Calculations with PBEsol in VASP gave the substitution energy and density of states near the Fermi level of 8 niobium-doped crystals that contain nitrogen, which are listed here.

```
crystal  crystal structure                                                               defect  substitution energy (eV)  DOS within 0.4 eV of the Fermi level (states/eV per atom)
TaWMoN3               P3m1                                           Nb-doped, cell of 24 atoms                     -0.17                                                      0.462
MoN                   Amm2  Nb-doped, −3% biaxial strain in the (10-10) plane, cell of 32 atoms                     -1.59                                                      0.501
Hf3C2N              I4/mmm                                           Nb-doped, cell of 30 atoms                      1.34                                                      0.204
TaMo3N4              P-6m2                                           Nb-doped, cell of 32 atoms                     -0.07                                                      0.340
HfTiN                 Cmmm                                           Nb-doped, cell of 24 atoms                      0.53                                                      0.473
Zr3HfN4               Cmmm                                           Nb-doped, cell of 32 atoms                      1.54                                                      0.326
VWN2                  Pmm2                                           Nb-doped, cell of 32 atoms                      0.31                                                      0.439
Hf2TiN3             I4/mmm                                           Nb-doped, cell of 30 atoms                      1.39                                                      0.356
```

As a rule, though with exceptions, the crystals with a higher substitution energy have a lower density of states near the Fermi level. The tendency does not hold for Nb-doped HfTiN and Nb-doped TaMo3N4. Although Nb-doped HfTiN has the higher substitution energy, 0.53 eV compared with -0.07 eV, its density of states near the Fermi level of 0.473 states/eV per atom is higher than the 0.340 states/eV per atom of Nb-doped TaMo3N4. Crystals that contain molybdenum, 3 in number, average a substitution energy of -0.61 eV. The rest average 1.02 eV. The substitution energy ranges from -1.59 eV for Nb-doped MoN to 1.54 eV for Nb-doped Zr3HfN4. Neutral defects are assumed throughout. The reference for exchanged atoms is the pure elements.